Calculated formation energy, mean nearest-neighbour distance, Fermi velocity and density of states near the Fermi level for a set of crystals that contain nickel

The table below gives the formation energy, mean nearest-neighbour distance, Fermi velocity and density of states near the Fermi level of 12 crystals that contain nickel, all calculated with vdW-DF-cx in SIESTA.

```
crystal    structure  formation energy (eV/atom)  mean nearest-neighbour distance (Å)  mean Fermi velocity (×10⁵ m/s)  DOS within 0.2 eV of the Fermi level (states/eV per atom)
NiPdPtRu        Pmmm                      0.1429                               2.6707                           2.990                                                        1.5
Ni2AgSn      Heusler                     -0.0255                               2.6620                           5.930                                                        0.6
InNiCuAg        Pmmm                      0.0606                               2.6597                           6.586                                                        0.4
NiPt          P4/mmm                     -0.0826                               2.6149                           3.183                                                        1.6
LiNi2Sn      Heusler                     -0.2052                               2.5931                           5.104                                                        0.6
NiPtMo2         Pmmm                     -0.1540                               2.5739                           3.490                                                        0.8
FeCoNiPd        Pmmm                     -0.0020                               2.5362                           3.466                                                        0.8
MnNi       CsCl type                      0.0421                               2.4964                           3.485                                                        0.8
FeNi          P4/mmm                     -0.0604                               2.4765                           4.587                                                        0.6
FeNi3     Cu3Au type                     -0.0852                               2.4745                           2.965                                                        0.7
FeNi       CsCl type                      0.0952                               2.4419                           2.615                                                        1.6
Mn2CoNi         P2/m                      0.1537                               2.3960                           1.915                                                        1.6
```

Of the crystals in the table, InNiCuAg has the highest Fermi velocity, 6.586 ×10⁵ m/s, and Mn2CoNi the lowest Fermi velocity, 1.915 ×10⁵ m/s. In most cases, the crystal with the higher Fermi velocity has the lower density of states near the Fermi level. NiPt and FeNi3 go against this. The Fermi velocity of NiPt is higher (3.183 ×10⁵ m/s against 2.965 ×10⁵ m/s), but its density of states near the Fermi level is higher (1.6 states/eV per atom against 0.7 states/eV per atom). NiPdPtRu and FeNi3 show that a similar Fermi velocity need not mean a similar density of states near the Fermi level: 2.990 ×10⁵ m/s and 2.965 ×10⁵ m/s, but 1.5 states/eV per atom and 0.7 states/eV per atom.